**Crystals that contain lanthanum compared by degree of spin polarisation near the Fermi level and maximum atomic spin moment**

Using VASP 6.6.1 with SCAN, we computed the degree of spin polarisation near the Fermi level and maximum atomic spin moment of 8 crystals that contain lanthanum. The table summarizes the results. The structures had been relaxed beforehand with PBE. No calculation is needed for the mean atomic mass, which the formula fixes.

| crystal | structure | degree of spin polarisation (%) | max. spin moment of an atom (μB) | mean atomic mass (u) |
|---|---|---|---|---|
| LaTiAl2O6 | P-3m1 | 100.00 | 0.9 | 33.7 |
| LaYTi2O6 | Pm | 99.99 | 0.8 | 42.0 |
| LaV2AgO6 | P4/mmm | 99.79 | 1.1 | 44.5 |
| LaFeS3 | cubic perovskite | 58.86 | 3.1 | 58.2 |
| La2RuBiO6 | R3 | 100.00 | 0.8 | 68.4 |
| LaFeSe3 | cubic perovskite | 64.48 | 3.1 | 86.3 |
| LaFeTe3 | cubic perovskite | 62.48 | 3.0 | 115.5 |
| LaMnPb2 | I4/mmm | 4.57 | 4.2 | 152.1 |

Moving one element down its group does not shift the degree of spin polarisation near the Fermi level consistently: LaFeS3 58.86 %, LaFeSe3 64.48 %, LaFeTe3 62.48 %. On the whole, entries whose degree of spin polarisation near the Fermi level is higher show a smaller maximum atomic spin moment. LaTiAl2O6 runs against this trend: its degree of spin polarisation near the Fermi level is higher than that of LaYTi2O6 (100.00 % against 99.99 %), yet its maximum atomic spin moment, at 0.9 μB, is larger than the 0.8 μB of LaYTi2O6. Mean degree of spin polarisation near the Fermi level: 99.94 % for the 4 crystals that contain oxygen, 47.60 % for the others.